### Crystals of space group Pm-3m that contain nitrogen and their elastic constant C44, shear modulus and lattice parameter a

The calculations used r2SCAN in the unnamed code and cover 10 crystals of space group Pm-3m that contain nitrogen. For each, the table gives the elastic constant C44, shear modulus and lattice parameter a.

```
crystal  C44 (GPa)  shear modulus (GPa)  a (Å)
Al3InN4      243.6               176.86  4.249
Sc3ZrN4      176.5               178.47  4.516
Sc3InN        92.1                89.50  4.455
Y3InN4       122.3               117.30  4.849
YGa3N4       158.1               119.19  4.463
YAl3N4       211.5               171.86  4.359
Ti4C3N       208.2               209.22  4.301
Ti3NbN4      164.1               206.55  4.285
YIn3N4       125.0               108.87  4.727
Y3CuN         38.3                35.67  4.735
```

On the whole, the lattice parameter a and the elastic constant C44 move in opposite directions, with a larger lattice parameter a mostly matching a lower elastic constant C44. Sc3ZrN4 and Sc3InN run against this tendency. Sc3ZrN4 has the larger lattice parameter a of the two (4.516 Å against 4.455 Å), yet its elastic constant C44 is higher (176.5 GPa against 92.1 GPa). For the 5 crystals that contain yttrium, the mean lattice parameter a is 4.627 Å. The remaining crystals average 4.361 Å.